The values below are calculated, not measured. They give the band gap on the k-point mesh and formation energy of 8 crystals of four elements, from PBE+U runs in VASP. Gaps under 0.1 eV are given as zero.

```
crystal       structure  gap on the k-point mesh (eV)  formation energy (eV/atom)
RbTiCoF7           Cmcm                          2.56                      -3.187
K2MgNiF6         P4/mmm                          5.93                      -3.122
Ba3Cr2IrO9     P6_3/mmc                          0.55                      -2.463
Sr4Cr6SO16           C2                          1.27                      -2.386
CsV2BiO7         Pmc2_1                          1.81                      -2.198
Ga2Co2Bi2O9        Pbam                          1.47                      -1.730
Ba5EuZn2Au20       Pmm2                          0.00                      -0.532
Ba5EuSi2Ge6        Cmmm                          0.00                      -0.529
```

The table shows a trend. When the formation energy is higher, the band gap on the k-point mesh is mostly smaller. Ba3Cr2IrO9 and CsV2BiO7 are a counterexample. With -2.198 eV/atom against -2.463 eV/atom, CsV2BiO7 has the higher formation energy. But its band gap on the k-point mesh is larger: 1.81 eV, against 0.55 eV for Ba3Cr2IrO9. The formation energy is highest for Ba5EuSi2Ge6 (-0.529 eV/atom) and lowest for RbTiCoF7 (-3.187 eV/atom).